Here are 13 crystals that contain molybdenum, each with its volume per atom, density and formation energy as calculated by rVV10. The calculations were run in the unnamed code.

| crystal | structure | volume per atom (Å³) | density (g/cm³) | formation energy (eV/atom) |
|---|---|---|---|---|
| Mo3GeSnC3 | P3m1 | 16.944 | 6.31 | 0.346 |
| MoSnTe4 | P-6m2 | 29.530 | 6.80 | −0.017 |
| WMoTe4 | P2_1/m | 26.916 | 8.12 | −0.089 |
| TaMoTe4 | P2/m | 27.453 | 7.94 | −0.127 |
| TaMoTe4 | P-6m2 | 27.397 | 7.95 | −0.202 |
| MoSn2Se6 | C2/m | 25.401 | 5.86 | −0.280 |
| ReMo3Te4S4 | P3m1 | 21.980 | 7.01 | −0.395 |
| W3MoTeSe7 | Cm | 22.064 | 8.33 | −0.428 |
| NbMo3Se8 | Pmm2 | 21.650 | 6.47 | −0.638 |
| WMo3Se6S2 | Cm | 20.665 | 6.76 | −0.658 |
| WMo3Se4S4 | Cm | 20.035 | 6.33 | −0.757 |
| NbMo2SnS8 | P-6m2 | 20.017 | 4.56 | −0.760 |
| MoTeO6 | Pm | 12.545 | 5.29 | −1.321 |

No crystal here exceeds MoSnTe4 in volume per atom, which reaches 29.530 Å³, and none falls below MoTeO6, at 12.545 Å³. Crystals with a higher density tend to have a larger volume per atom as well. One exception is W3MoTeSe7. Its density of 8.33 g/cm³ is higher than the 6.80 g/cm³ of MoSnTe4, but its volume per atom, at 22.064 Å³, is smaller than that of MoSnTe4, at 29.530 Å³. A further exception appears with WMo3Se6S2 and MoSn2Se6. The density of WMo3Se6S2 is higher, at 6.76 g/cm³ compared with 5.86 g/cm³ for MoSn2Se6, but its volume per atom, 20.665 Å³, is smaller than that of MoSn2Se6, which is 25.401 Å³. Density follows directly from two numbers: the average mass of an atom and the space each atom occupies. Dividing the first, in u, by the second, in Å³, and multiplying by 1.6605 yields the density in g/cm³.